# The substitution energy and maximum gap near the Fermi level of silicon-doped crystals that contain selenium

For 8 silicon-doped crystals that contain selenium I calculated the substitution energy and maximum gap near the Fermi level with PBEsol, using VASP, and the following table sets out the results.

| crystal | crystal structure | defect | substitution energy (eV) | max. gap near the Fermi level (eV) |
|---|---|---|---|---|
| Ge3SnSe8 | P-4 | Si-doped, cell of 24 atoms | -0.6 | 1.37 |
| Li2AlInSe4 | I-4 | Si-doped, cell of 32 atoms | 2.5 | 1.91 |
| GeSeS | I2_12_12_1 | Si-doped, cell of 36 atoms | -0.8 | 1.60 |
| NaInSe2 | R-3m | Si-doped, cell of 28 atoms | 1.3 | 0.81 |
| Na3AsSe3 | P2_13 | Si-doped, cell of 28 atoms | 0.1 | 0.60 |
| GaInSe2 | – | Si-doped, sheet, cell of 36 atoms | 1.6 | 1.34 |
| Ag2SnPbSe4 | I-4 | Si-doped, cell of 32 atoms | -0.2 | 0.45 |
| Sb3AsTe2Se3S | Cm | Si-doped, cell of 30 atoms | 0.8 | 0.36 |

In this set, the substitution energy and the maximum gap near the Fermi level appear to vary independently of each other. Every defect considered is neutral, and I measure its energy against the pure elements as the source and sink of atoms.